# Maximum atomic spin moment, maximum shift of a host atom, maximum gap near the Fermi level and defect formation energy computed for point defects in crystals that contain iodine

We calculate the maximum atomic spin moment, maximum shift of a host atom, maximum gap near the Fermi level and defect formation energy of 6 point defects in crystals that contain iodine with PBEsol in the unnamed plane-wave code, and the following table reports the results.

```
crystal        crystal structure                                                                  defect  max. spin moment of an atom (μB)  max. shift of a host atom (Å)  max. gap near the Fermi level (eV)  defect formation energy (eV)
K3I2Cl                      C2/m  I vacancy, +2.4% biaxial strain in the (11-20) plane, cell of 23 atoms                               0.0                           0.04                               2.871                         3.681
Cs3RbI2Br2                  R-3m                                             I vacancy, cell of 31 atoms                               0.0                           0.04                               3.278                         3.659
Cs4ZrHfI12                  R-3m                              I vacancy (next to 1 Hf), cell of 35 atoms                               0.2                           0.44                               1.692                         2.521
CsIO3                        R3m                                        I interstitial, cell of 36 atoms                               0.3                           2.02                               1.444                         3.211
ZrPI                           –                               Zr-on-I antisite, sheet, cell of 36 atoms                               0.3                           0.94                               0.677                         4.620
Cs3Rb3IBr2Cl3               Cmm2   Cs vacancy (next to 2 Br, 4 Cl, 4 Cs, 2 I and 2 Rb), cell of 35 atoms                               0.2                           0.56                               4.185                         3.978
```

Among these crystals, the Cs vacancy in Cs3Rb3IBr2Cl3 has the largest maximum gap near the Fermi level, 4.185 eV, and the Zr-on-I antisite in ZrPI the smallest, 0.677 eV. On the whole, the maximum atomic spin moment falls as the maximum gap near the Fermi level rises, although the trend admits exceptions. Compare the Cs vacancy in Cs3Rb3IBr2Cl3 with the I vacancy in K3I2Cl. The maximum gap near the Fermi level of the Cs vacancy in Cs3Rb3IBr2Cl3 is larger (4.185 eV against 2.871 eV), while its maximum atomic spin moment is larger (0.2 μB against 0.0 μB). Each defect is neutral, and its energy counts atoms as exchanged with the pure elements.